A worked example: substitution energy, density of states near the Fermi level, distance to the site's neighbours and change in volume per atom in point defects in crystals that contain carbon

Here we look at 7 point defects in crystals that contain carbon. For each one, the substitution energy, density of states near the Fermi level, distance to the site's neighbours and change in volume per atom were computed with r2SCAN, using the unnamed plane-wave code, and the results are collected in the table.

| crystal | crystal structure | defect | substitution energy (eV) | DOS within 0.4 eV of the Fermi level (states/eV per atom) | mean distance to neighbours (Å) | change in volume (%) |
|---|---|---|---|---|---|---|
| W2C | P-31m | Ti-doped, cell of 27 atoms | -2.046 | 0.50 | 2.111 | -0.08 |
| Si3Ge2C | Cm | P-doped, cell of 36 atoms | -1.268 | 0.10 | 2.381 | 3.16 |
| YTaC2 | R-3m | Zr-doped, cell of 28 atoms | 0.131 | 0.19 | 2.329 | 1.41 |
| Zr5Al2C3 | R-3m | Ti-doped, cell of 30 atoms | 0.176 | 0.31 | 2.172 | -1.39 |
| WC | WC type | F-doped, cell of 36 atoms | 1.129 | 0.19 | 2.288 | 0.82 |
| HfNbCN | R3m | W-doped, cell of 28 atoms | 1.923 | 0.31 | 2.231 | -0.57 |
| TaCr3CN3 | P3m1 | Si-doped, cell of 32 atoms | 2.857 | 0.48 | 2.318 | 3.41 |

It is worth checking whether density of states near the Fermi level and substitution energy are related. In this table they show no clear connection. For substitution energy, the table runs from -2.046 eV for Ti-doped W2C up to 2.857 eV for Si-doped TaCr3CN3.

We treat the defects as neutral, and their energies are given for atoms exchanged with the pure elements.